Crystals of three elements compared by shear modulus, elastic constant C44 and minimum optical phonon frequency

Calculations with PET-OMat-S+D3(BJ), run in UPET 0.3.1, provide the shear modulus, elastic constant C44 and minimum optical phonon frequency of the 9 crystals of three elements in the table below.

| crystal | structure | shear modulus (GPa) | C44 (GPa) | min. optical phonon at Γ (cm⁻¹) |
|---|---|---|---|---|
| Ga2TeSe | P-3m1 | 17.14 | 8.97 | 18.54 |
| Zr4Se3S5 | P3m1 | 27.26 | 14.93 | 21.48 |
| WMoO4 | P-6m2 | 62.17 | 9.15 | 22.25 |
| K5Sr2As3 | I4/mmm | 11.79 | 11.86 | 39.31 |
| Zn3TeSe2 | I-4m2 | 24.30 | 33.43 | 49.53 |
| Zr3Si3N8 | R-3m | 63.67 | 52.24 | 119.77 |
| Si3Ge3N8 | P-6 | 95.29 | 74.84 | 133.35 |
| TiCoAs | half-Heusler | 90.84 | 94.34 | 261.72 |
| VCoSi | half-Heusler | 97.77 | 98.53 | 313.62 |

Of all entries, VCoSi has the highest shear modulus, at 97.77 GPa, and K5Sr2As3 the lowest shear modulus, at 11.79 GPa. Crystals with a higher elastic constant C44 mostly have a higher shear modulus as well.

Compare Zn3TeSe2 with WMoO4: the elastic constant C44 is 33.43 GPa for Zn3TeSe2 and 9.15 GPa for WMoO4, while the shear modulus is 24.30 GPa and 62.17 GPa. So the crystal with the higher elastic constant C44 here has the lower shear modulus. The 3 crystals that contain selenium have a mean shear modulus of 22.90 GPa, the others a mean of 70.25 GPa.